Calculated mean nearest-neighbour distance and layer spacing of sheets that contain tellurium

Calculations with rev-vdW-DF2 in Quantum ESPRESSO gave the mean nearest-neighbour distance and layer spacing of 7 sheets that contain tellurium. The table shows the results.

```
crystal                   form  mean nearest-neighbour distance (Å)  layer spacing (Å)
GePbTeC               3 layers                               2.2933             9.1406
WTeS                  2 layers                               2.5371             7.0712
CoTe2                 3 layers                               2.5530             5.5786
GaTe                  2 layers                               2.5671             8.4652
WTeSe                 3 layers                               2.6174             6.7249
Mo2Te3Se              2 layers                               2.6392             6.9792
GeBi2Te4  parallel, Te over Te                               3.0382            14.9241
```

The layer spacing and the mean nearest-neighbour distance show no clear relation in this table. GeBi2Te4 has the largest mean nearest-neighbour distance in the table, 3.0382 Å. GePbTeC has the smallest, 2.2933 Å.